# Survey of density of states near the Fermi level, volume per atom and formation energy across crystals of three elements

Calculations with PBE in the unnamed code provided the density of states near the Fermi level, volume per atom and formation energy of 9 crystals of three elements, which are presented in the following table. The column for mean atomic mass is derived from the chemical formulae rather than from the calculations.

| crystal | structure | mean atomic mass (u) | DOS within 0.2 eV of the Fermi level (states/eV per atom) | volume per atom (Å³) | formation energy (eV/atom) |
|---|---|---|---|---|---|
| Zn3Ag3Pb2 | Pmm2 | 116.8 | 0.343 | 20.9 | 0.0685 |
| Ti2CdPb | Pmmm | 103.8 | 0.863 | 19.9 | 0.0540 |
| In2Te2S | Cm | 103.4 | 0.078 | 34.7 | −0.3596 |
| TaZn2Ru | Heusler | 103.2 | 0.431 | 14.6 | 0.0856 |
| HfCoSi2 | Pmmm | 73.4 | 0.580 | 14.1 | −0.3545 |
| TaNb4N5 | C2/m | 62.3 | 0.391 | 10.9 | −0.9513 |
| FeCoNi | P3m1 | 57.8 | 1.225 | 11.2 | 0.0285 |
| Nb2MoN3 | Immm | 54.0 | 0.577 | 10.6 | −0.6559 |
| Al2NiCu | Cm | 44.1 | 0.240 | 12.9 | −0.3920 |

The largest volume per atom in the table belongs to In2Te2S, with 34.7 Å³. At the other end of the range lies Nb2MoN3, with 10.6 Å³. The data suggest a general tendency: where the volume per atom is larger, the mean atomic mass is usually higher too. An exception is Al2NiCu. Its volume per atom (12.9 Å³) is larger than that of TaNb4N5 (10.9 Å³), yet its mean atomic mass, 44.1 u, is lower than the 62.3 u of TaNb4N5.